This table lists the band gaps of 11 crystals that contain sulfur. The values were calculated with evGW0@r2SCAN in VASP. Before these calculations, all structures were relaxed with HSE06+D3. The calculations did not produce the mean atomic mass. It was worked out from the formula.

| crystal | structure | band gap (eV) | mean atomic mass (u) |
|---|---|---|---|
| W2TeSe2S | P3m1 | 1.2 | 114 |
| Zr2Se3S | P-3m1 | 1.3 | 75 |
| ZrSeS | P2/m | 1.3 | 67 |
| SnS2 | P6_3mc | 2.6 | 61 |
| Zr2SeS3 | P-3m1 | 1.7 | 60 |
| MoS2 | P6_3/mmc | 1.5 | 53 |
| ZrS2 | CdI2 type | 2.1 | 52 |
| GaS | P6_3/mmc | 2.9 | 51 |
| CS2 | rutile | 6.4 | 25 |
| SO2 | Aea2 | 7.5 | 21 |
| H4CSN2 | Pmc2_1 | 6.3 | 10 |

The mean atomic mass and the band gap seem to move in opposite directions. There may be exceptions to this. Comparing SnS2 and MoS2 shows an exception. The mean atomic mass is higher for SnS2 (61 u) than for MoS2 (53 u). The band gap, however, is larger for SnS2 (2.6 eV) than for MoS2 (1.5 eV).